# Crystals of space group C2, with calculated effective hole mass and band gap

The following values of effective hole mass and band gap were obtained by calculation for 13 crystals of space group C2. All calculations used LDA as implemented in VASP 6.6.1.

| crystal | hole mass (mₑ) | band gap (eV) |
|---|---|---|
| Li2In2Se3S | 0.417 | 1.7 |
| Si2SnO6 | 2.961 | 3.4 |
| V4WMoO16 | 1.859 | 0.5 |
| BaSr2Zn3O6 | 2.057 | 2.3 |
| B3AsO6 | 2.937 | 4.6 |
| Mg5CdTe6 | 0.477 | 0.3 |
| AlGaP2O8 | 3.008 | 5.0 |
| V2CdHgO7 | 1.698 | 1.9 |
| ZnBeGe2As2P2 | 0.184 | 0.7 |
| Al2Cu2Se3S | 0.366 | 1.2 |
| Si11Ge | 0.211 | 0.4 |
| Si5SnC6 | 0.536 | 1.4 |
| Si3SnO8 | 3.284 | 3.5 |

Of all entries, AlGaP2O8 has the largest band gap (5.0 eV) and Mg5CdTe6 the smallest (0.3 eV). In general, the band gap is larger where the effective hole mass is larger. One departure from this concerns V4WMoO16 and Li2In2Se3S. Although the effective hole mass of V4WMoO16 is larger, at 1.859 mₑ against 0.417 mₑ, its band gap is smaller, at 0.5 eV against 1.7 eV. Averaged over the 7 crystals that contain oxygen, the band gap is 3.0 eV, against 0.9 eV for the remaining crystals. It is known that LDA usually underestimates band gaps relative to measurement.